The following table holds calculated values. It gives the volume per atom and density for 7 crystals that contain tin. The calculations used PBEsol+D3(BJ)+ATM in GPAW 26.7.0. Mean atomic mass comes directly from the formula. The calculations do not produce it.

```
crystal                    volume per atom (Å³)  density (g/cm³)  mean atomic mass (u)
CsSnI3 (cubic perovskite)                 43.88              4.8                 126.5
SnSeS (P3m1)                              22.59              5.6                  76.6
Ti3Sn (Cu3Au type)                        16.72              6.5                  65.6
Ti3Sn (Fm-3m)                             16.58              6.6                  65.6
SnTe (rock salt)                          29.66              6.9                 123.2
Nb3Sn (Pm-3n)                             17.53              9.4                  99.4
IrSn2 (fluorite)                          20.64             11.5                 143.2
```

The largest volume per atom belongs to CsSnI3. The smallest volume per atom belongs to Ti3Sn (Fm-3m). The table shows a tendency. The mean atomic mass mostly grows with the volume per atom. SnTe and IrSn2 go against this tendency. The volume per atom of SnTe is larger, at 29.66 Å³ against 20.64 Å³. Yet its mean atomic mass is lower, at 123.2 u against 143.2 u.